### Shear modulus, Poisson's ratio and longitudinal speed of sound in crystals of space group C2 that contain tin

The following table contains calculated shear modulus, Poisson's ratio and longitudinal speed of sound for 7 crystals of space group C2 that contain tin. The calculations used PET-OMat-S as implemented in UPET 0.3.1.

```
crystal         shear modulus (GPa)  Poisson's ratio  longitudinal speed of sound (km/s)
SiGeSn2S8                        13            0.162                                 3.3
Zn2Sn2As3P                       31            0.263                                 4.3
Si3Ge2SnN8                      105            0.277                                 8.4
CoCu2SnS4                        30            0.321                                 5.0
In2CoAuSn6                       21            0.323                                 3.1
Ga4Co6GeSn3                      47            0.327                                 4.7
Cd2Cu3AgSn2Se8                   18            0.343                                 3.7
```

The highest and lowest values of the Poisson's ratio are those of Cd2Cu3AgSn2Se8 (0.343) and SiGeSn2S8 (0.162). In this table the Poisson's ratio and the shear modulus show no clear relation. Averaged over the 3 crystals that contain cobalt, the Poisson's ratio is 0.324. Over the other crystals it is 0.261.